# Calculated distance to the site's neighbours and change in volume per atom of point defects in crystals that contain indium

Below are 9 point defects in crystals that contain indium with their distance to the site's neighbours and change in volume per atom. Every value comes from an r2SCAN calculation in VASP 6.6.1.

```
crystal       crystal structure                      defect  mean distance to neighbours (Å)  change in volume (%)
AlIn2Sb3                  I-4m2  Pb-doped, cell of 30 atoms                             3.00                  2.64
GaIn4As5                    R3m  Sn-doped, cell of 30 atoms                             2.65                  1.22
Ga2InAs2P                  P3m1                      25% Si                             2.40                 -0.42
Ga5InP6                    P3m1  Al-doped, cell of 36 atoms                             2.37                  0.09
Ga2InAu2               P6_3/mmc                    8.33% Cd                             2.86                  0.76
AlGa2In3P6                   Cm  Zn-doped, cell of 36 atoms                             2.41                 -0.20
Al2In2SbAs2P                 Pm                    12.5% Mg                             2.67                 -0.79
InN                    wurtzite                       25% O                             2.22                  2.49
AlIn4Sb4As                  R3m  Mg-doped, cell of 30 atoms                             2.77                 -0.68
```

Knowing the distance to the site's neighbours of a crystal here says little about its change in volume per atom. Among the 4 crystals that contain phosphorus, the mean change in volume per atom is -0.33 %. The other crystals give a mean of 1.29 %.